Gap between filled and empty levels and maximum atomic spin moment of bismuth-doped crystals

This table records the gap between filled and empty levels and maximum atomic spin moment obtained for 10 bismuth-doped crystals. All values were calculated with PBEsol in GPAW.

```
crystal     crystal structure                             defect  gap between filled and empty levels (eV)  max. spin moment of an atom (μB)
CaCl2                    Pnnm         Bi-doped, cell of 24 atoms                                     0.767                              0.32
Ca2Br3Cl                   Pm         Bi-doped, cell of 24 atoms                                     0.741                              0.31
La3FeO6                    R3         Bi-doped, cell of 40 atoms                                     0.545                              3.93
RbSn2P3O12                R-3         Bi-doped, cell of 36 atoms                                     0.251                              0.16
BaSnF6                    R-3         Bi-doped, cell of 32 atoms                                     0.000                              0.23
Zn3CdSeS3                 R3m         Bi-doped, cell of 32 atoms                                     0.000                              0.19
V2Pb3O8                    C2         Bi-doped, cell of 26 atoms                                     0.000                              0.23
ZnSnO3                    R32         Bi-doped, cell of 40 atoms                                     0.000                              0.14
Sn3Se5S                     –  Bi-doped, sheet, cell of 27 atoms                                     0.000                              0.12
ZnCdSn2O6                  R3         Bi-doped, cell of 40 atoms                                     0.000                              0.14
```

A larger gap between filled and empty levels generally went together with a larger maximum atomic spin moment. Bi-doped RbSn2P3O12 was an exception when compared with Bi-doped BaSnF6. Its gap between filled and empty levels was larger, 0.251 eV against 0.000 eV, and yet its maximum atomic spin moment was smaller, 0.16 μB against 0.23 μB. The calculated maximum atomic spin moment was largest for Bi-doped La3FeO6 (3.93 μB) and smallest for Bi-doped Sn3Se5S (0.12 μB).